## Films with (010) faces: ionisation energy and electron affinity

Here you will find 15 films with (010) faces with their ionisation energy and electron affinity, each value calculated using PBEsol as implemented in GPAW.

```
crystal           crystal structure              film  ionisation energy (eV)  electron affinity (eV)
CaMgSi(010)                    Pnma             6.6 Å                     3.7                     3.7
Si3Sn(010)                     Fmm2  19.2 Å, H-capped                     4.3                     4.0
Si2GeC(010)                      Cm             6.9 Å                     4.5                     4.4
Na2ZnSnO4(010)                 C2/m             7.9 Å                     4.5                     3.8
Na2CdSnSe4(010)                C2/m             6.0 Å                     4.5                     3.8
AlGa2Sb3(010)                  Imm2            19.5 Å                     4.6                     4.1
Bi3SbTe4Se2(010)                 Cm             8.6 Å                     4.7                     4.3
WSbP(010)                    Cmc2_1             6.0 Å                     4.8                     4.7
AlGa4SbAs4(010)                  Cm             6.1 Å                     5.0                     4.9
CuAsS(010)                     Pnma             3.8 Å                     5.0                     5.0
AlIn2Sb2P(010)                   Cm             4.4 Å                     5.1                     3.7
Mg4TeSe3(010)                    Cm            10.7 Å                     6.0                     3.5
Al2SiGeO7(010)                   Cm             7.8 Å                     7.4                     4.5
SrCl2(010)                     Pnnm            10.0 Å                     7.5                     2.5
ZrTiO4(010)                  P2_1/m             3.6 Å                     7.8                     4.2
```

In this table the electron affinity and the ionisation energy show no clear relation to each other. At 5.0 eV, CuAsS(010) tops the table in electron affinity, while SrCl2(010) sits at the bottom with 2.5 eV.